Using PBEsol in GPAW 26.7.0, effective electron mass and formation energy were calculated for 11 crystals of three elements, and the table gives the results.

```
crystal           electron mass (mₑ)  formation energy (eV/atom)
TiGe3O8 (C2/m)                  1.19                      -2.071
SnC2O6 (C222)                   0.65                      -0.899
Li2PdH4 (I4/mmm)                0.33                      -0.341
Mg3ZnF8 (Cmmm)                  0.53                      -3.215
SiGeO4 (I-4)                    0.55                      -2.187
Si2GeO6 (C222)                  0.54                      -2.351
Ti2SN2 (Cmc2_1)                 0.97                      -1.265
AuAsF4 (Cmmm)                   0.65                      -1.244
BaMg2S3 (Cmcm)                  0.37                      -1.488
NaCuO (P4/mmm)                  0.54                      -0.861
Si3GeO8 (Immm)                  0.41                      -2.466
```

TiGe3O8 shows the largest effective electron mass here (1.19 mₑ), Li2PdH4 the smallest (0.33 mₑ). No clear link between the effective electron mass and the formation energy can be seen here. The effective electron mass hardly separates SiGeO4 (0.55 mₑ) from NaCuO (0.54 mₑ). Their formation energy, however, does: -2.187 eV/atom for SiGeO4 and -0.861 eV/atom for NaCuO.